### Calculated minimum direct gap, ionisation energy and electron affinity of films with (10-10) faces

Each row of the table is one of 6 films with (10-10) faces. The minimum direct gap, ionisation energy and electron affinity are given for each. The calculations used PBEsol and were run in GPAW. All structures had already been relaxed with PBE. The calculations here used those structures.

| crystal | crystal structure | film | minimum direct gap (eV) | ionisation energy (eV) | electron affinity (eV) |
|---|---|---|---|---|---|
| SiO2(10-10) | P3_121 | 15.9 Å | 2.5 | 7.487 | 5.0 |
| Ga3InN4(10-10) | – | 11 Å, In at the surface | 0.4 | 4.893 | 4.5 |
| GaAlN2(10-10) | R-3m | 4.3 Å | 0.2 | 3.980 | 3.8 |
| CuCl(10-10) | wurtzite | 6.6 Å | 1.0 | 4.718 | 3.7 |
| ZnSe(10-10) | wurtzite | 3.5 Å | 2.4 | 5.780 | 3.4 |
| CsTlI2(10-10) | P-3m1 | 9.0 Å | 3.0 | 5.563 | 2.6 |

In this set, CsTlI2(10-10) has the largest minimum direct gap: 3.0 eV. GaAlN2(10-10) lies at the other end, with 0.2 eV. There is a trend here. As the minimum direct gap goes up, the ionisation energy tends to go up too. Expect some exceptions. Here is a case that breaks the rule. CuCl(10-10) has a minimum direct gap of 1.0 eV, Ga3InN4(10-10) one of 0.4 eV. So the minimum direct gap is larger for CuCl(10-10). Its ionisation energy is 4.718 eV, though, and that is lower than 4.893 eV for Ga3InN4(10-10).